The table below lists the density and formation energy of 11 crystals that contain carbon, all calculated with PBE in VASP.

```
crystal     structure  density (g/cm³)  formation energy (eV/atom)
WMoC2           P-3m1             11.9                     −0.0168
TiTaNbC3        P-3m1              9.1                     −0.7476
ZrMoCN           P3m1              7.6                     −0.4439
TaSiGeC           R3m              7.2                      0.3001
Ti2Nb2MoC5       R-3m              6.8                     −0.5996
Cd4CI4         I4/mmm              6.7                      0.1728
ZrVCN             R3m              6.5                     −0.9836
SnC                Cm              5.8                      0.8586
Ti3V5C4          P3m1              5.3                     −0.4480
Si6Sn5C            Cm              4.8                      0.2788
Ti2SiC           Pmmn              4.2                     −0.5868
```

Knowing the density of a crystal in this set says little about its formation energy. In terms of density, the table spans from Ti2SiC, at 4.2 g/cm³, up to WMoC2, at 11.9 g/cm³. The 3 crystals that contain molybdenum have a mean density of 8.8 g/cm³, compared with 6.2 g/cm³ for the rest. It is typical of PBE to give volumes somewhat larger than measured, leading to densities that are slightly too low.